## Poisson's ratio, formation energy and mean nearest-neighbour distance for a set of crystals of space group P6_3/mmc

Below are the Poisson's ratio, formation energy and mean nearest-neighbour distance of 9 crystals of space group P6_3/mmc. All values were calculated with r2SCAN+D3(BJ), using VASP 6.6.1.

```
crystal,Poisson's ratio,formation energy (eV/atom),mean nearest-neighbour distance (Å)
TiS2,0.286,-1.41,2.43
TiSe2,0.289,-1.17,2.57
NbSe2,0.289,-0.99,2.60
MoSe2,0.218,-0.75,2.53
TiTe2,0.280,-0.72,2.79
CdSe,0.382,-0.63,2.65
WSe2,0.206,-0.61,2.53
InTe,0.264,-0.45,2.81
RuS2,0.311,-0.28,2.37
```

- The highest Poisson's ratio belongs to CdSe (0.382), the lowest Poisson's ratio to WSe2 (0.206).
- The mean nearest-neighbour distance does not follow the Poisson's ratio in any evident way in this table.
- The Poisson's ratio neither rises nor falls steadily along TiS2 0.286, TiSe2 0.289, TiTe2 0.280, where only one element changes down a group.